We calculate the bulk modulus and volume per atom of 6 crystals of space group P6_3mc that contain carbon with r2SCAN, using the unnamed code, and collect the results below. The mean atomic mass column reflects the formula of each crystal, not a computed value.

```
crystal  bulk modulus (GPa)  volume per atom (Å³)  mean atomic mass (u)
MoSiC2               223.65                 11.62                    37
TaSiC2               209.21                 12.29                    58
NbSiC2               200.63                 12.33                    36
GeC                  189.92                 11.91                    42
HfSiC2               172.66                 13.12                    58
ZrSiC2               165.24                 13.38                    36
```

Crystals with a higher bulk modulus mostly have a smaller volume per atom. TaSiC2 and GeC go the other way. TaSiC2 has the higher bulk modulus, 209.21 GPa against 189.92 GPa, and still its volume per atom is larger, 12.29 Å³ against 11.91 Å³.